### Formation energy and volume per atom for a set of crystals of four elements

Table contents: formation energy and volume per atom of 9 crystals of four elements, from PBEsol calculations performed with VASP 6.6.1. The mean atomic mass column is obtained from composition alone, not from the calculations.

```
crystal,formation energy (eV/atom),volume per atom (Å³),mean atomic mass (u)
BeHg2Te2S (Imm2),-0.203,26.8,116.24
Zn4PbSe2S3 (I4mm),-0.437,20.1,72.28
BaHfAl6Ni4 (P6/mmm),-0.361,15.9,59.37
W2MoSi4Ge2 (Fmm2),-0.343,13.9,80.14
Ta3Co3SiGe2 (P-62m),-0.494,13.5,99.22
YAlBi2O6 (P4/mmm),-1.910,13.2,62.98
CaSc2ZrO6 (P2_1/c),-3.331,12.6,31.72
CaMnCdO4 (I4mm),-1.938,11.3,38.77
SrZrCo2O6 (P4/mmm),-2.012,10.0,39.27
```

BeHg2Te2S has the largest volume per atom in the table (26.8 Å³), and SrZrCo2O6 has the smallest volume per atom (10.0 Å³). The data show a general trend of formation energy rising with volume per atom.

Zn4PbSe2S3 deviates from this trend: its volume per atom (20.1 Å³) exceeds that of W2MoSi4Ge2 (13.9 Å³), yet its formation energy (-0.437 eV/atom) is lower than that of W2MoSi4Ge2 (-0.343 eV/atom). Mean volume per atom: 11.8 Å³ for the 4 crystals that contain oxygen, 18.0 Å³ for the rest.